# Calculated change in volume per atom, substitution energy and distance to the site's neighbours of point defects in crystals that contain niobium

The table lists the change in volume per atom, substitution energy and distance to the site's neighbours of 18 point defects in crystals that contain niobium, all calculated with PBEsol in the unnamed plane-wave code.

| crystal | crystal structure | defect | change in volume (%) | substitution energy (eV) | mean distance to neighbours (Å) |
|---|---|---|---|---|---|
| LiNbO3 | R3c | Sn-doped, cell of 40 atoms | 4.7 | 4.2 | 2.4101 |
| NbAlO4 | Pbcn | Sn-doped, cell of 48 atoms | 2.2 | 5.3 | 2.0444 |
| Hf2Ti2NbN5 | R3m | Sb-doped, cell of 40 atoms | 1.9 | 6.1 | 2.2639 |
| Nb2O5 | C2/c | Zr-doped, cell of 28 atoms | 1.8 | 0.5 | 2.0927 |
| Zr3NbN4 | Cmmm | F-doped, cell of 32 atoms | 1.2 | 0.4 | 2.4276 |
| Nb2AlC | P6_3/mmc | Cd-doped, cell of 32 atoms | 1.0 | 1.0 | 3.0053 |
| TaNb2Co3 | P4/mmm | Zr-doped, cell of 24 atoms | 0.8 | -0.4 | 2.7010 |
| NbSnS2 | P6_3/mmc | Se-doped, cell of 32 atoms | 0.7 | 0.6 | 2.5616 |
| Ta4NbN5 | P-6m2 | Zr-doped, cell of 40 atoms | 0.6 | -0.2 | 2.2637 |
| Ti2TaNbRu4 | P4/mmm | Hf-doped, cell of 32 atoms | 0.4 | -0.8 | 2.7080 |
| NbPS4 | I-4 | Mo-doped, cell of 48 atoms | -0.3 | 1.2 | 2.2644 |
| TiNbAl2Ru4 | R-3m | Mo-doped, cell of 32 atoms | -0.4 | 0.7 | 2.6029 |
| TaNb3C4 | Pmm2 | Ti-doped, cell of 32 atoms | -0.5 | -0.3 | 2.2174 |
| Nb2GaC | P6_3/mmc | Si-doped, cell of 32 atoms | -0.5 | -0.1 | 2.9407 |
| Nb3Au2 | I4/mmm | Mo-doped, cell of 25 atoms | -0.6 | 0.0 | 2.9915 |
| NbSi2 | P6_422 | W-doped, cell of 27 atoms | -0.9 | 0.8 | 2.6708 |
| NbW2Mo2C5 | P3m1 | Fe-doped, cell of 40 atoms | -1.0 | 1.5 | 2.1454 |
| KNbO3 | Amm2 | Ge-doped, cell of 40 atoms | -2.5 | 6.2 | 1.9588 |

The substitution energy and the change in volume per atom appeared unrelated across the table. Energies of the defects, all neutral, were given for atoms exchanged with the pure elements.